The table lists 8 crystals of space group P3m1 that contain tellurium with their minimum direct gaps, calculated with B3LYP in PySCF. A relaxation with PBEsol preceded these calculations and fixed the structures. The formula alone fixes the mean atomic mass, so this column is not a calculated result.

```
crystal,minimum direct gap (eV),mean atomic mass (u)
AlCuTe2,0.29,86.43
ZnCdTe2,1.87,108.25
Zn2HgTe2Se,0.82,110.92
Cd2TeS,1.11,96.12
Cd2TeSe,1.30,107.85
HgCdTe2,0.81,142.05
Cd2HgTe3,1.21,134.70
ZnHgTeSe,0.82,118.14
```

The minimum direct gap ranges from 0.29 eV for AlCuTe2 to 1.87 eV for ZnCdTe2. No clear link between mean atomic mass and minimum direct gap can be seen in these values. Averaged over the 5 crystals that contain cadmium, the minimum direct gap is 1.26 eV. For the remaining crystals the mean is 0.64 eV.